The table lists elastic constant C44, mean nearest-neighbour distance and bulk modulus for 8 crystals of space group P4mm. All values were calculated with PET-OMat-S in UPET 0.3.1. These results do not tell us whether every crystal here can be made. Some of them exist only on paper.

| crystal | C44 (GPa) | mean nearest-neighbour distance (Å) | bulk modulus (GPa) |
|---|---|---|---|
| MnFeNi9Pd | 120.5 | 2.497 | 181.2 |
| Ti2CoCu | 82.6 | 2.550 | 137.3 |
| GaCoAgAu | 44.2 | 2.607 | 113.2 |
| Cd3CoAgPt3 | 44.4 | 2.789 | 112.2 |
| Au5Pt3 | 31.4 | 2.849 | 170.4 |
| K2Mg2BiSb | 10.2 | 3.210 | 20.1 |
| Rb2Mg2BiSb | 9.8 | 3.250 | 18.4 |
| Cs2Mg2BiSb | 8.9 | 3.289 | 15.3 |

The elastic constant C44 ranges from 8.9 GPa for Cs2Mg2BiSb to 120.5 GPa for MnFeNi9Pd. Sorting by the mean nearest-neighbour distance roughly sorts the crystals by the elastic constant C44 in reverse. The tendency does not hold for Cd3CoAgPt3 and GaCoAgAu. Cd3CoAgPt3 has a larger mean nearest-neighbour distance (2.789 Å vs. 2.607 Å). Its elastic constant C44 is nonetheless higher (44.4 GPa vs. 44.2 GPa). For the 3 crystals that contain antimony, the mean elastic constant C44 is 9.6 GPa. For the rest it is 64.6 GPa. Each step down the group in K2Mg2BiSb 10.2 GPa, Rb2Mg2BiSb 9.8 GPa, Cs2Mg2BiSb 8.9 GPa brings a drop in the elastic constant C44.